Computed volume per atom and minimum direct gap for a set of crystals that contain oxygen

The volume per atom and minimum direct gap shown for these 6 crystals that contain oxygen are calculated values, obtained with AM05+SOC in VASP.

| crystal | volume per atom (Å³) | minimum direct gap (eV) |
|---|---|---|
| TiO2 (fluorite) | 9.14 | 1.737 |
| HfO2 (fluorite) | 10.54 | 3.778 |
| ZrO2 (fluorite) | 10.84 | 3.790 |
| SnO2 (fluorite) | 10.91 | 1.561 |
| TeO3 (R-3c) | 11.82 | 1.343 |
| SnO2 (rutile) | 12.24 | 0.928 |

Sorting the table by minimum direct gap reveals a broad trend: crystals with a larger minimum direct gap mostly have a smaller volume per atom. The rule does not hold for every pair. ZrO2 has a larger minimum direct gap than TiO2 (3.790 eV against 1.737 eV), yet a larger volume per atom (10.84 Å³ against 9.14 Å³). No simple trend in volume per atom appears down the group: TiO2 9.14 Å³, ZrO2 10.84 Å³, HfO2 10.54 Å³. At the top stands SnO2 (rutile), whose volume per atom of 12.24 Å³ is the largest in the table. At the other end lies TiO2, at 9.14 Å³.